Crystals that contain gadolinium: mean nearest-neighbour distance, elastic constant C12 and maximum atomic spin moment

For 6 crystals that contain gadolinium, the table gives the mean nearest-neighbour distance, elastic constant C12 and maximum atomic spin moment obtained from r2SCAN calculations in the unnamed plane-wave code. The column of mean atomic mass needs no calculation, since it follows from the formula.

```
crystal,structure,mean nearest-neighbour distance (Å),C12 (GPa),mean atomic mass (u),max. spin moment of an atom (μB)
GdB6,Pm-3m,1.829,24.0,31.73,6.9
Gd4BiSbO4,P4/mmm,2.513,70.5,102.37,6.9
Gd4BiSbN4,P4/mmm,2.542,43.8,101.58,6.9
Gd2O3,P-3m1,2.313,143.6,72.50,6.8
Gd2O3,P-4m2,2.302,99.0,72.50,6.8
Gd2C,R-3m,2.497,37.0,108.84,7.2
```

Among these crystals, Gd2O3 (P-3m1) has the highest elastic constant C12, at 143.6 GPa, while GdB6 has the lowest, at 24.0 GPa. Taken over the whole table, a smaller maximum atomic spin moment is mostly found together with a higher elastic constant C12. Compare Gd2C and GdB6. Although the elastic constant C12 of Gd2C is higher (37.0 GPa against 24.0 GPa), its maximum atomic spin moment (7.2 μB) is larger than the 6.9 μB of GdB6. On average, the elastic constant C12 is 104.4 GPa for the 3 crystals that contain oxygen and 34.9 GPa for the rest.